**Calculated band gap and mean nearest-neighbour distance of crystals that contain aluminium**

Using SIESTA, we computed the band gap and mean nearest-neighbour distance of 9 crystals that contain aluminium at the AM05 level. The results are listed in the table. The mean atomic mass is included for reference and is fixed by the formula, independent of the calculations.

```
crystal             mean atomic mass (u)  band gap (eV)  mean nearest-neighbour distance (Å)
AlMo4S8 (F-43m)                    51.33          0.000                                2.314
Y4Al2Si4SnPb (P-1)                 70.65          0.000                                2.764
Al2Ni2CuAg (Amm2)                  57.13          0.000                                2.418
AlAg3 (Fm-3m)                      87.65          0.000                                2.772
AlGa3Bi3P (Cm)                    111.76          0.000                                2.569
Al3SbP2 (P3m1)                     44.11          0.290                                2.425
AlBAs2 (R3m)                       46.91          0.588                                2.194
AlGa2N3 (I-4m2)                    34.74          2.500                                1.926
YAl3O6 (R3)                        26.58          4.915                                1.911
```

With a mean nearest-neighbour distance of 2.772 Å, AlAg3 stands at the upper end of the range, while YAl3O6, at 1.911 Å, marks the lower end. In general, the mean nearest-neighbour distance increases with the mean atomic mass, so that a higher mean atomic mass mostly goes along with a larger mean nearest-neighbour distance. This trend is not without exceptions. AlMo4S8 has a higher mean atomic mass than Al3SbP2 (51.33 u against 44.11 u), yet its mean nearest-neighbour distance is smaller (2.314 Å against 2.425 Å). These results do not indicate whether each crystal can be prepared, and some of the structures exist only on paper.